We start with 12 crystals that contain molybdenum. Their densities of states near the Fermi level were calculated with PBE in Quantum ESPRESSO, and the table shows the results. Before these calculations, the structures had been relaxed with another method, PBEsol. The mean atomic mass, by contrast, is not a result of the calculations. It can be found from the formula.

```
crystal         structure  DOS within 0.2 eV of the Fermi level (states/eV per atom)  mean atomic mass (u)
Nb2Mo           CdI2 type                                                       0.85                  93.9
TiMoSi2            Pmn2_1                                                       0.48                  50.0
TiMo4                R-3m                                                       0.90                  86.3
HfWMoC3              P3m1                                                       0.47                  82.4
NbMo2                Fmmm                                                       0.54                  94.9
TaMo                 R-3m                                                       0.92                 138.4
TiMoSi4              F222                                                       0.36                  42.7
Ta2Mo           CdI2 type                                                       0.95                 152.6
Ta3MoO6                R3                                                       0.53                  73.5
WMoO5                Amm2                                                       0.30                  51.4
BaMoO3   cubic perovskite                                                       0.38                  56.3
Al6WMo             P4/mmm                                                       0.75                  55.2
```

- Of all the crystals in the table, Ta2Mo has the highest density of states near the Fermi level, at 0.95 states/eV per atom, and WMoO5 the lowest density of states near the Fermi level, at 0.30 states/eV per atom.
- If you sort the table by density of states near the Fermi level, you will find that a higher density of states near the Fermi level generally means a higher mean atomic mass.
- Look at Al6WMo and HfWMoC3 to see that the rule is not strict: Al6WMo has a higher density of states near the Fermi level (0.75 states/eV per atom against 0.47 states/eV per atom), but a lower mean atomic mass (55.2 u against 82.4 u).
- If we separate out the 3 crystals that contain oxygen, their density of states near the Fermi level averages 0.40 states/eV per atom, against 0.69 states/eV per atom for the others.